### Calculated density of states near the Fermi level and work function of films that contain tantalum

For 8 films that contain tantalum, the table gives the density of states near the Fermi level and work function. These are calculated values, obtained with AM05 in SIESTA. Before these calculations, all structures had been relaxed with PBE.

| crystal | crystal structure | film | DOS within 0.2 eV of the Fermi level (states/eV per atom) | work function (eV) |
|---|---|---|---|---|
| TaMo2(110) | Fmmm | 5.3 Å | 1.10 | 3.55 |
| TaWMo(010) | – | 14 Å, Mo at the surface | 0.64 | 4.35 |
| TiTaB2(10-10) | R-3m | 3.7 Å | 0.64 | 2.96 |
| Ta2Nb4C3(110) | C2/m | 9.2 Å | 0.57 | 2.81 |
| TiTaSi4(010) | Amm2 | 7.1 Å | 0.45 | 4.44 |
| Hf2TaNbC4(010) | C2/m | 6.4 Å | 0.41 | 3.41 |
| TaN(10-10) | P-62m | 15.1 Å | 0.35 | 3.38 |
| ZrTa2C3(001) | Immm | 19.3 Å | 0.30 | 4.04 |

The density of states near the Fermi level spans from 0.30 states/eV per atom for ZrTa2C3(001) to 1.10 states/eV per atom for TaMo2(110). The work function and the density of states near the Fermi level do not show any clear connection across these crystals.